### Table of maximum zone-centre phonon frequency without LO shift, shear modulus and mean nearest-neighbour distance for crystals of four elements

This entry collects 12 crystals of four elements. For each one I list the maximum zone-centre phonon frequency without LO shift, shear modulus and mean nearest-neighbour distance, calculated in the unnamed code at the PBEsol level.

| crystal | structure | max. phonon at Γ, no LO shift (cm⁻¹) | shear modulus (GPa) | mean nearest-neighbour distance (Å) |
|---|---|---|---|---|
| Cd3HgTe3S | Pmm2 | 260 | 14.2 | 2.67 |
| MgCuH3F | Amm2 | 1430 | 14.5 | 1.76 |
| Ag2GeTeS2 | Imm2 | 379 | 15.9 | 2.38 |
| MgBeSi2As4 | I-4 | 478 | 38.4 | 2.34 |
| CuGePS | R3m | 398 | 41.0 | 2.22 |
| TiAlWMo | F-43m | 337 | 44.9 | 2.71 |
| Sr2ZrPbO6 | Fm-3m | 797 | 68.1 | 2.24 |
| Ti2TaNbRu4 | P4/mmm | 250 | 76.1 | 2.68 |
| TaWMoP3 | Amm2 | 433 | 141.2 | 2.46 |
| Zr2NbCN2 | P-3m1 | 610 | 174.2 | 2.25 |
| HfTi3CN3 | P4mm | 639 | 190.5 | 2.09 |
| TaNbCN | P-6m2 | 693 | 190.6 | 2.21 |

The mean nearest-neighbour distance runs from 1.76 Å for MgCuH3F up to 2.71 Å for TiAlWMo. The mean nearest-neighbour distance and the maximum zone-centre phonon frequency without LO shift tend to move in opposite directions in this table, although a few rows break the pattern.

One exception is MgBeSi2As4: its mean nearest-neighbour distance is larger than that of CuGePS (2.34 Å against 2.22 Å), yet its maximum zone-centre phonon frequency without LO shift is higher (478 cm⁻¹ against 398 cm⁻¹). The same kind of break shows up for Sr2ZrPbO6 and HfTi3CN3. With 2.24 Å, Sr2ZrPbO6 has a larger mean nearest-neighbour distance than HfTi3CN3 with 2.09 Å, but Sr2ZrPbO6 ends up with the higher maximum zone-centre phonon frequency without LO shift, 797 cm⁻¹ versus 639 cm⁻¹.

Some of these crystals exist only on paper, and nothing in these calculations tells me whether they can be made.